The table lists the bulk modulus, shear modulus and mean nearest-neighbour distance of 13 crystals of three elements, calculated with SevenNet-0 in SevenNet.

| crystal | structure | bulk modulus (GPa) | shear modulus (GPa) | mean nearest-neighbour distance (Å) |
|---|---|---|---|---|
| MnCo3B4 | Pm | 294 | 91.2 | 1.9612 |
| NbNF | Pmn2_1 | 129 | 45.8 | 2.0710 |
| Zn4S3O | P-43m | 70 | 29.3 | 2.1766 |
| Zr2CN | P4/mmm | 240 | 124.8 | 2.3337 |
| LiGaSe2 | R3m | 30 | 12.0 | 2.4051 |
| Al6CoPt3 | P3m1 | 134 | 33.6 | 2.4952 |
| MgCdS2 | P-4m2 | 54 | 18.4 | 2.4956 |
| Al8Cu3Rh | C2 | 94 | 5.9 | 2.5174 |
| MnAl4Ag | I4/mmm | 119 | 32.7 | 2.5512 |
| Cd4Se3S | P-43m | 46 | 13.8 | 2.6261 |
| PrAl2Ag2 | P4/nmm | 72 | 14.1 | 2.7399 |
| GaInSb2 | F-43m | 36 | 12.8 | 2.7620 |
| CuAu3Sn4 | C2/m | 70 | 9.6 | 2.7641 |

- The largest mean nearest-neighbour distance in the table belongs to CuAu3Sn4 (2.7641 Å), the smallest to MnCo3B4 (1.9612 Å).
- The shear modulus mostly runs against the mean nearest-neighbour distance. A crystal whose mean nearest-neighbour distance is larger usually has a lower shear modulus.
- An exception appears with MnAl4Ag, whose mean nearest-neighbour distance of 2.5512 Å exceeds that of LiGaSe2 (2.4051 Å). Its shear modulus, 32.7 GPa, is nevertheless higher than that of LiGaSe2, 12.0 GPa.
- The same happens for PrAl2Ag2 compared with Al8Cu3Rh. With 2.7399 Å against 2.5174 Å, PrAl2Ag2 has the larger mean nearest-neighbour distance of the two, while its shear modulus (14.1 GPa) is higher than that of Al8Cu3Rh (5.9 GPa).